Comparing crystals of space group P-6m2 by mean nearest-neighbour distance, maximum zone-centre phonon frequency without LO shift and formation energy

In this example, MACE and MACE-MPA-0 were used to calculate the mean nearest-neighbour distance, maximum zone-centre phonon frequency without LO shift and formation energy for 9 crystals of space group P-6m2, and the results are collected in the table below. Keep in mind that the mean atomic mass needs no calculation of this kind, since the formula already fixes it.

```
crystal	mean nearest-neighbour distance (Å)	mean atomic mass (u)	max. phonon at Γ, no LO shift (cm⁻¹)	formation energy (eV/atom)
Cd2Bi	3.176	144.60	89.3	0.0870
Cu6PtIr	2.603	96.07	226.5	0.0104
MnAl9HgMo	2.619	49.53	306.1	-0.0221
Ca3VAs2C	2.587	47.58	307.1	-0.2377
Na6SeC	2.740	28.62	313.1	0.1044
AlCo2Cu	2.490	52.10	314.4	-0.0240
La2HfSe2N2	2.527	91.75	401.7	-1.2512
Nb3SiC2N2	2.186	44.85	621.6	-0.3604
TaVBe2C2	1.953	45.66	786.6	-0.2927
```

As a general pattern, the maximum zone-centre phonon frequency without LO shift tends to be lower where the mean nearest-neighbour distance is larger. Some crystals may not follow it. Not every pair follows it. Compare Na6SeC and Cu6PtIr: the mean nearest-neighbour distance of Na6SeC is 2.740 Å, that of Cu6PtIr is 2.603 Å, but for the maximum zone-centre phonon frequency without LO shift we find 313.1 cm⁻¹ for Na6SeC and 226.5 cm⁻¹ for Cu6PtIr, so the maximum zone-centre phonon frequency without LO shift of Na6SeC is higher. A quick scan shows that the mean nearest-neighbour distance ranges from 1.953 Å for TaVBe2C2 up to 3.176 Å for Cd2Bi.